**Computed surface energy and mean nearest-neighbour distance of films with (0001) faces**

The table lists the surface energy and mean nearest-neighbour distance of 18 films with (0001) faces, calculated with PET-OMat-S in UPET.

| crystal | crystal structure | film | surface energy (J/m²) | mean nearest-neighbour distance (Å) |
|---|---|---|---|---|
| Zr3CN(0001) | R-3 | 10.5 Å | 2.6 | 2.2095 |
| Tc(0001) | hcp | 13.2 Å | 2.1 | 2.5970 |
| Rh(0001) | hcp | 13.2 Å | 2.0 | 2.6750 |
| Li3Al2(0001) | R-3m | 9.4 Å | 1.8 | 2.6569 |
| Ti(0001) | hcp | 13.9 Å | 1.7 | 2.8152 |
| NbGe2(0001) | P6_222 | 9.0 Å | 1.4 | 2.6526 |
| Ni3Sn(0001) | P6_3/mmc | 10.5 Å | 1.4 | 2.5489 |
| VAlO3(0001) | R-3 | 4.5 Å | 1.4 | 1.8686 |
| Mn3Sn(0001) | P6_3/mmc | 4.2 Å | 1.2 | 2.5410 |
| In3Ni2(0001) | P-3m1 | 10.6 Å | 0.9 | 2.6542 |
| MnZn3(0001) | P6_3/mmc | 8.7 Å | 0.9 | 2.6736 |
| V3S4(0001) | P6_3/m | 4.8 Å | 0.8 | 2.2712 |
| MgCuO3(0001) | R-3 | 13.7 Å | 0.7 | 1.9431 |
| Pt2Bi3Sb(0001) | R-3 | 11.9 Å | 0.7 | 2.7786 |
| LiZn3(0001) | P6_3/mmc | 4.4 Å | 0.7 | 2.7120 |
| LiMg2(0001) | P6_3/mmc | 22.7 Å | 0.6 | 3.0590 |
| Sr3AlN3(0001) | P6_3/m | 10.7 Å | 0.5 | 2.1663 |
| LaCl3(0001) | P6_3/m | 10.8 Å | 0.3 | 2.8571 |

The calculations placed LiMg2(0001) at the top of the range in mean nearest-neighbour distance, with 3.0590 Å, and VAlO3(0001) at the bottom, with 1.8686 Å. No clear relation between the mean nearest-neighbour distance and the surface energy was found in this table. The crystals Ti(0001) and LaCl3(0001) had nearly the same mean nearest-neighbour distance (2.8152 Å and 2.8571 Å) but clearly different values of surface energy (1.7 J/m² and 0.3 J/m²).